# Table of minimum direct gap and effective electron mass for crystals of four elements

Using CP2K 2026.2 with LDA, we computed minimum direct gap and effective electron mass for 17 crystals of four elements. The values follow. These calculations use structures relaxed with PBEsol.

```
crystal      structure  minimum direct gap (eV)  electron mass (mₑ)
Al3Ga2BN6           Cm                      3.2               0.336
KYTi2O6           Amm2                      2.7               1.164
TiSnPb2O6        Fm-3m                      2.4               0.268
ZrTiPb2O6         Amm2                      2.1               0.292
ScAlCu2O4         C2/m                      2.0               0.668
YScIn2N4          R-3m                      1.9               0.352
TiSnPb2O6         Pmm2                      1.9               0.565
ScAlGaN3          P3m1                      1.9               0.455
CaTi2GeO6        Fm-3m                      1.8               0.530
Sc4AlInN6         C2/m                      1.6               0.397
ScGa3In2N6        P31m                      1.5               0.192
MgGe2SnN4           Cm                      1.4               0.540
YSc2Al3N6           Cm                      1.2               0.333
AlInCu2O4         Imm2                      1.0               0.533
Al4In3As4P3        R3m                      0.7               0.078
LaCo3B4O12         R32                      0.7               1.744
AlGa2BP4          P3m1                      0.6               0.241
```

Of all entries, Al3Ga2BN6 has the largest minimum direct gap, at 3.2 eV, and AlGa2BP4 the smallest, at 0.6 eV. Across these crystals, the effective electron mass says little about the minimum direct gap. For the 5 entries that contain titanium, the mean minimum direct gap comes to 2.2 eV, compared with 1.5 eV for the rest. Although Al3Ga2BN6 and YSc2Al3N6 nearly match in effective electron mass (0.336 mₑ against 0.333 mₑ), their minimum direct gaps are clearly apart, 3.2 eV against 1.2 eV.